### Results for point defects in crystals that contain silicon: maximum atomic spin moment and gap between filled and empty levels

Calculations with PBE in Quantum ESPRESSO 7.5 yield the maximum atomic spin moment and gap between filled and empty levels of 6 point defects in crystals that contain silicon, which the table collects.

| crystal | crystal structure | defect | max. spin moment of an atom (μB) | gap between filled and empty levels (eV) |
|---|---|---|---|---|
| SiGeN2O | Cm | Ga-doped, cell of 30 atoms | 0.2 | 0.00 |
| Si2GeN4 | Pm | N vacancy (site 2 of 8), cell of 27 atoms | 0.1 | 0.00 |
| ZnSiN2 | Cm | 12.5% Au, +3% biaxial strain in the (11-20) plane | 0.1 | 0.00 |
| TiSiO4 | I4_1md | 16.7% V | 0.8 | 0.66 |
| NaLiSi2Ge2N6 | Cm | 16.7% C | 0.4 | 0.68 |
| MgZnSi2N4 | P2_1 | 6.25% C | 0.3 | 0.72 |

In most cases, where the maximum atomic spin moment is larger, the gap between filled and empty levels is larger too. The tendency does not hold for TiSiO4 with 16.7% V and MgZnSi2N4 with 6.25% C. Although TiSiO4 with 16.7% V has a larger maximum atomic spin moment (0.8 μB, compared with 0.3 μB), its gap between filled and empty levels is smaller: 0.66 eV against 0.72 eV.